For 17 crystals that contain oxygen, the band gap, formation energy and effective electron mass were calculated with PBEsol using VASP, and the results are gathered in the following table.

```
crystal      structure  band gap (eV)  formation energy (eV/atom)  electron mass (mₑ)
Mg2Zn5O7            Cm            1.2                     -1.8307                 0.2
BaSrHf2O6         Imm2            3.9                     -3.5059                 0.6
HfGeO3            I4/m            1.8                     -2.4687                 0.4
LiZr2AlO6         Pmm2            2.2                     -2.8897                 0.5
Zr3TiO8          P-4m2            2.3                     -3.3823                 1.2
ZrSiGeSnO8          Pm            1.8                     -2.3596                 0.4
AlInAg2O4        P-31m            0.9                     -1.5472                 0.4
SiO2            I4/mmm            5.5                     -2.8760                 0.6
LaSbO4          Cmc2_1            2.3                     -2.4593                 0.5
KHf2SbO6         I-42m            1.8                     -2.6926                 0.5
LiYO2         I4_1/amd            4.3                     -3.0175                 0.5
TaNb2BiO10         P-4            0.5                     -2.1802                 0.4
ZnCdSiO4    I2_12_12_1            2.1                     -1.9686                 0.3
BaSc2ZrO6       P2_1/c            3.2                     -3.2770                 1.0
SiGeSn2O8         P2/m            1.4                     -1.9475                 0.2
CsRb5O6           Imm2            1.8                     -1.0938                 0.6
ScBiSeO2          Cmcm            0.9                     -1.9755                 0.5
```

Within this set, CsRb5O6 has the highest formation energy, at -1.0938 eV/atom, whereas BaSrHf2O6 has the lowest formation energy, at -3.5059 eV/atom. Looking across the table, the formation energy is mostly lower where the band gap is larger, even if this does not hold for every pair of crystals. CsRb5O6 runs against this tendency: its band gap of 1.8 eV is larger than that of TaNb2BiO10 (0.5 eV), yet its formation energy, -1.0938 eV/atom, is higher than the -2.1802 eV/atom found for TaNb2BiO10. Another case runs against the trend. Although the band gap of SiO2 is larger than that of Zr3TiO8 (5.5 eV versus 2.3 eV), the formation energy of SiO2 is higher, at -2.8760 eV/atom compared with -3.3823 eV/atom. The mean formation energy is -2.9771 eV/atom among the 4 crystals that contain zirconium and -2.2741 eV/atom among those that do not.